Below are the distance to the site's neighbours and change in volume per atom of 16 point defects in crystals that contain indium. All values come from PBEsol calculations run in Quantum ESPRESSO 7.5.

\begin{tabular}{lrrrr}
\hline
crystal & crystal structure & defect & mean distance to neighbours (Å) & change in volume (\%) \\
\hline
Al2GaInSb4 & Cm & Pb-doped, cell of 32 atoms & 2.9255 & 1.24 \\
Al2GaIn3P6 & P3m1 & 16.7\% Sn & 2.7916 & 4.41 \\
GaIn2As3 & P3m1 & Sb-doped, cell of 36 atoms & 2.7628 & 1.19 \\
GaInSb2 & P-4m2 & 12.5\% Ge & 2.6910 & -0.31 \\
In3As2P & P3m1 & S-doped, cell of 24 atoms & 2.6562 & 1.27 \\
GaIn5As5P & P3m1 & S-doped, cell of 36 atoms & 2.6299 & 0.28 \\
InCuSe2 & I-42d & 12.5\% Si & 2.4431 & -1.38 \\
YSc2In2N5 & R-3m & 20\% C & 2.4059 & 2.26 \\
InN & rock salt & O-doped, cell of 32 atoms & 2.3707 & 1.16 \\
Sc4AlInN6 & Cm & 12.5\% Cd & 2.3323 & 1.38 \\
YSc2InN4 & R-3m & 6.25\% C & 2.2889 & 0.70 \\
YGa2InN4 & I-4 & Pb-doped, cell of 32 atoms & 2.2798 & 0.56 \\
In2Ge2O7 & C2/m & Cl-doped, cell of 33 atoms & 2.2207 & 2.59 \\
ScAl2In2N5 & R3m & 25\% Cd & 2.1866 & 4.09 \\
GaInN2 & R3m & Cd-doped, cell of 28 atoms & 2.1829 & 0.02 \\
InAlN2 & Pmn2\_1 & 25\% O & 2.0802 & 2.05 \\
\hline
\end{tabular}

The largest and smallest values of distance to the site's neighbours are found for Pb-doped Al2GaInSb4 (2.9255 Å) and InAlN2 with 25% O (2.0802 Å) respectively. The data give no clear connection between change in volume per atom and distance to the site's neighbours. Splitting the table, the 8 crystals that contain nitrogen give a mean distance to the site's neighbours of 2.2659 Å and the others a mean of 2.6401 Å.